The following table gives the volumes per atom of 13 crystals of space group R-3m. The values are results of PBEsol calculations carried out in VASP. The mean atomic mass is fixed by the composition and is not an outcome of the calculations.

| crystal | mean atomic mass (u) | volume per atom (Å³) |
|---|---|---|
| Sc3GaN4 | 33 | 10.7 |
| Co3Ir2 | 112 | 12.2 |
| CuIr | 128 | 13.0 |
| MgZr4O8 | 40 | 13.7 |
| Al2Cu3Ag3 | 71 | 14.2 |
| TiNb3Al4Ru8 | 78 | 14.2 |
| ReW3 | 184 | 15.4 |
| Ag4Pt | 125 | 16.1 |
| Y2NiRu3 | 90 | 16.6 |
| CsYF4 | 50 | 18.0 |
| Hg4SnS5 | 108 | 20.9 |
| Ge2Sn2Se3S | 81 | 23.1 |
| Sr4Se3S | 77 | 29.0 |

As far as this table goes, the volume per atom does not follow the mean atomic mass in any clear way. No crystal in the table exceeds Sr4Se3S in volume per atom (29.0 Å³), and none falls below Sc3GaN4 (10.7 Å³).